**Results for crystals of space group Amm2 that contain tungsten: mean nearest-neighbour distance and density**

Below are mean nearest-neighbour distance and density for 11 crystals of space group Amm2 that contain tungsten, as obtained from calculations with r2SCAN in VASP 6.6.1. The mean atomic mass follows directly from the composition and is not a calculation result.

```json
[
  {"crystal": "V7WCN5", "mean atomic mass (u)": 44.46, "mean nearest-neighbour distance (Å)": 2.01, "density (g/cm³)": 7.5},
  {"crystal": "Ti3VW2N6", "mean atomic mass (u)": 53.86, "mean nearest-neighbour distance (Å)": 2.11, "density (g/cm³)": 9.4},
  {"crystal": "TiW2CN2", "mean atomic mass (u)": 75.93, "mean nearest-neighbour distance (Å)": 2.16, "density (g/cm³)": 12.4},
  {"crystal": "W3MoSi7Ge", "mean atomic mass (u)": 76.39, "mean nearest-neighbour distance (Å)": 2.59, "density (g/cm³)": 9.3},
  {"crystal": "VW2CN2", "mean atomic mass (u)": 76.44, "mean nearest-neighbour distance (Å)": 2.14, "density (g/cm³)": 12.9},
  {"crystal": "HfWSi4", "mean atomic mass (u)": 79.11, "mean nearest-neighbour distance (Å)": 2.58, "density (g/cm³)": 8.8},
  {"crystal": "Ti3Cu5IrW", "mean atomic mass (u)": 83.74, "mean nearest-neighbour distance (Å)": 2.58, "density (g/cm³)": 10.1},
  {"crystal": "TaW3N4", "mean atomic mass (u)": 98.56, "mean nearest-neighbour distance (Å)": 2.19, "density (g/cm³)": 15.9},
  {"crystal": "Ta2WMo3", "mean atomic mass (u)": 138.93, "mean nearest-neighbour distance (Å)": 2.72, "density (g/cm³)": 14.0},
  {"crystal": "TaNb2W3", "mean atomic mass (u)": 153.05, "mean nearest-neighbour distance (Å)": 2.75, "density (g/cm³)": 15.1},
  {"crystal": "TaWMo", "mean atomic mass (u)": 153.58, "mean nearest-neighbour distance (Å)": 2.76, "density (g/cm³)": 15.5}
]
```

Of all entries, TaW3N4 shows the highest density (15.9 g/cm³) and V7WCN5 the lowest (7.5 g/cm³). Mean atomic mass and density tend to move together here. Crystals with a higher mean atomic mass mostly show a higher density.

HfWSi4 and TiW2CN2 do not follow this tendency. HfWSi4 has the higher mean atomic mass (79.11 u against 75.93 u), but its density is lower (8.8 g/cm³ against 12.4 g/cm³). The lower density of HfWSi4 compared with TiW2CN2 comes from the volume per atom alone. It is 15.0 Å³ in HfWSi4 and 10.2 Å³ in TiW2CN2, which more than compensates for the heavier atoms of HfWSi4. A second exception is Ti3Cu5IrW against VW2CN2: the mean atomic mass of Ti3Cu5IrW is higher (83.74 u against 76.44 u), yet its density is lower (10.1 g/cm³ against 12.9 g/cm³). Although its atoms are heavier, Ti3Cu5IrW is less dense than VW2CN2. This is because its atoms take up more room, 13.7 Å³ per atom against 9.8 Å³, and the difference in volume outweighs the difference in mass. The mean atomic mass of W3MoSi7Ge (76.39 u) is close to that of VW2CN2 (76.44 u), while their densities are 9.3 g/cm³ and 12.9 g/cm³.